# Calculated maximum gap near the Fermi level and distance to the site's neighbours of lead-doped crystals

Below are maximum gap near the Fermi level and distance to the site's neighbours for 11 lead-doped crystals. These are calculated values, obtained with r2SCAN+D3(BJ) in the unnamed code.

\begin{tabular}{lrrrr}
\hline
crystal & crystal structure & defect & max. gap near the Fermi level (eV) & mean distance to neighbours (Å) \\
\hline
Ga2SnI6 & R3 & Pb-doped, cell of 36 atoms & 2.27 & 3.27 \\
BiS2 & C2/m & Pb-doped, cell of 36 atoms & 1.23 & 2.91 \\
Bi3SbTe3Se3 & Cm & Pb-doped, cell of 30 atoms & 0.44 & 3.13 \\
Ga3InTeS3 & P3m1 & Pb-doped, cell of 32 atoms & 0.39 & 2.94 \\
Bi2Sb2Te5S & Cm & Pb-doped, cell of 30 atoms & 0.47 & 3.19 \\
Sb2Te2Se & R-3m & Pb-doped, cell of 35 atoms & 0.27 & 3.11 \\
GeS2 & P4\_2/nmc & Pb-doped, cell of 54 atoms & 1.11 & 2.49 \\
Sb2TeSe2 & R3m & Pb-doped, cell of 35 atoms & 0.57 & 3.04 \\
GeBiTe3 & P-31m & Pb-doped, cell of 30 atoms & 0.54 & 3.21 \\
Sb2S3 & Pnma & Pb-doped, cell of 40 atoms & 1.45 & 2.80 \\
GaIn3Se3S & P3m1 & Pb-doped, cell of 32 atoms & 0.24 & 2.83 \\
\hline
\end{tabular}

Knowing the maximum gap near the Fermi level of a crystal here says little about its distance to the site's neighbours. Averaged over the 6 crystals that contain tellurium, the maximum gap near the Fermi level is 0.45 eV. Over the remaining crystals it is 1.26 eV. The maximum gap near the Fermi level ranges from 0.24 eV for Pb-doped GaIn3Se3S to 2.27 eV for Pb-doped Ga2SnI6.